The table lists the degree of spin polarisation near the Fermi level and maximum atomic spin moment of 6 crystals that contain vanadium, calculated with RPBE in SIESTA. The mean atomic mass requires no calculation of the crystal. It follows from the formula alone.

| crystal | mean atomic mass (u) | degree of spin polarisation (%) | max. spin moment of an atom (μB) |
|---|---|---|---|
| HfVCo4Si4 (Cmmm) | 58 | 20.4 | 1.73 |
| VCrO4 (Cmmm) | 28 | 99.9 | 2.30 |
| VMnO4 (Cmmm) | 28 | 85.9 | 3.04 |
| Hf2Ti2VN5 (I4mm) | 57 | 18.5 | 1.37 |
| VO (rock salt) | 33 | 72.7 | 2.42 |
| TiVO4 (Cmmm) | 27 | 100.0 | 0.98 |

Knowing the maximum atomic spin moment of a crystal here says little about its mean atomic mass. No crystal here exceeds VMnO4 in maximum atomic spin moment, and none falls below TiVO4.